Net spin moment per atom, density and density of states near the Fermi level for a set of crystals of space group I4/mmm

We calculate the net spin moment per atom, density and density of states near the Fermi level of 13 crystals of space group I4/mmm with PBE, using VASP 6.6.1, and collect the values in the table below.

\begin{tabular}{lrrr}
\hline
crystal & net moment per atom (μB) & density (g/cm³) & DOS within 0.2 eV of the Fermi level (states/eV per atom) \\
\hline
Ni3Pt2 & 0.502 & 14.5 & 1.6 \\
MnNi4Ag3 & 0.655 & 9.3 & 1.0 \\
Ni2Cu & 0.297 & 8.9 & 1.4 \\
MnNi4 & 1.137 & 8.5 & 1.4 \\
Fe2Ni & 1.881 & 8.2 & 0.8 \\
AlCo2Cu2 & 0.272 & 7.8 & 1.0 \\
Eu2CuO4 & 1.700 & 7.7 & 1.1 \\
BaMn2As2 & 0.785 & 6.4 & 0.7 \\
Mn3Al & 0.406 & 6.3 & 0.9 \\
Mn2CuO3 & 1.502 & 5.9 & 0.4 \\
SrMnSn2 & 0.832 & 5.5 & 0.8 \\
Sr2VO4 & 0.119 & 5.1 & 0.3 \\
MgTi2O4 & 0.285 & 3.9 & 0.4 \\
\hline
\end{tabular}

In most cases, a crystal with a higher density of states near the Fermi level also has a higher density. MnNi4 and MnNi4Ag3 go against this tendency: MnNi4 has the higher density of states near the Fermi level (1.4 states/eV per atom against 1.0 states/eV per atom), yet its density is lower (8.5 g/cm³ against 9.3 g/cm³). The density is highest for Ni3Pt2, at 14.5 g/cm³, and lowest for MgTi2O4, at 3.9 g/cm³.

As PBE usually overestimates volumes slightly, the densities it gives are a little low.